Aluminium-doped crystals compared by maximum gap near the Fermi level, distance to the site's neighbours, substitution energy and change in volume per atom

Take 13 aluminium-doped crystals. Their maximum gap near the Fermi level, distance to the site's neighbours, substitution energy and change in volume per atom were worked out with r2SCAN+rVV10 in the unnamed plane-wave code, and that is what the table shows.

| crystal | crystal structure | defect | max. gap near the Fermi level (eV) | mean distance to neighbours (Å) | substitution energy (eV) | change in volume (%) |
|---|---|---|---|---|---|---|
| BN | zinc blende | Al-doped, cell of 54 atoms | 4.8 | 1.744 | 2.44 | 2.68 |
| Li2GeO3 | Cmc2_1 | Al-doped, cell of 36 atoms | 3.9 | 1.754 | -0.89 | -0.17 |
| MgZnGeSnO6 | R3 | Al-doped, cell of 40 atoms | 2.9 | 1.869 | -1.50 | -0.31 |
| GaN | wurtzite | Al-doped, cell of 48 atoms | 2.5 | 1.893 | -1.91 | -0.35 |
| GaS | P6_3/mmc | Al-doped, cell of 32 atoms | 1.9 | 2.338 | -0.55 | 0.11 |
| YGa2N3 | P3m1 | Al-doped, cell of 24 atoms | 1.8 | 1.947 | -1.72 | -0.67 |
| MnNiHO3 | Cmc2_1 | Al-doped, cell of 24 atoms | 1.6 | 1.867 | -2.65 | -1.28 |
| Ga2Te5 | I4/m | Al-doped, cell of 56 atoms | 1.2 | 2.644 | -0.34 | 0.10 |
| Pt2Bi2O7 | Fd-3m | Al-doped, cell of 44 atoms | 1.0 | 1.951 | -6.03 | -1.45 |
| Mg2Zn5O7 | R3m | Al-doped, cell of 42 atoms | 1.0 | 1.802 | -0.02 | 0.10 |
| WSe2 | P6_3/mmc | Al-doped, cell of 24 atoms | 0.7 | 2.531 | 2.59 | 1.37 |
| NaSnP | P6_3mc | Al-doped, cell of 24 atoms | 0.4 | 2.391 | 0.26 | -1.65 |
| SnSb2Te2Se2 | R3m | Al-doped, cell of 28 atoms | 0.3 | 2.469 | -0.09 | -1.93 |

Of all the crystals here, the distance to the site's neighbours is largest for Al-doped Ga2Te5 (2.644 Å) and smallest for Al-doped BN (1.744 Å). Looking across the table, a larger maximum gap near the Fermi level tends to come with a smaller distance to the site's neighbours. Compare Al-doped GaS with Al-doped Mg2Zn5O7. The maximum gap near the Fermi level is larger for Al-doped GaS (1.9 eV against 1.0 eV), but the distance to the site's neighbours of Al-doped GaS is larger (2.338 Å against 1.802 Å).

We treat the defects as neutral, and the energies refer to exchanging atoms with the pure elements.